Listed below are the maximum gap near the Fermi level and distance to the site's neighbours of 10 point defects in crystals that contain rubidium. All values are calculated, with r2SCAN as the method and the unnamed code as the program.

| crystal | crystal structure | defect | max. gap near the Fermi level (eV) | mean distance to neighbours (Å) |
|---|---|---|---|---|
| RbGaSbH | P3m1 | Bi-doped, cell of 36 atoms | 0.92 | 2.761 |
| Rb4Ni3Pd3S8 | C2 | Ga-doped, cell of 36 atoms | 0.39 | 2.339 |
| Rb2SnCl6 | Fm-3m | Ga-doped, cell of 36 atoms | 2.96 | 2.362 |
| Rb3Cr2Cl9 | P6_3/mmc | Se-doped, cell of 28 atoms | 1.27 | 2.453 |
| RbLaS2 | R-3m | Se-doped, cell of 28 atoms | 2.96 | 3.029 |
| Rb3As5O9 | P31m | Si-doped, cell of 34 atoms | 2.33 | 1.641 |
| Cs2RbF3 | Fmmm | Se-doped, −1.2% biaxial strain in the (110) plane, cell of 30 atoms | 3.49 | 3.292 |
| RbScO2 | P6_3/mmc | 12.5% Ca, −4.5% biaxial strain in the (0001) plane | 3.89 | 2.251 |
| Cs3RbF4 | Pm-3m | Ba-doped, cell of 32 atoms | 5.68 | 2.619 |
| RbAu | CsCl type | Hg-doped, cell of 32 atoms | 0.57 | 3.688 |

The values of distance to the site's neighbours and maximum gap near the Fermi level do not appear to be related in any systematic way here.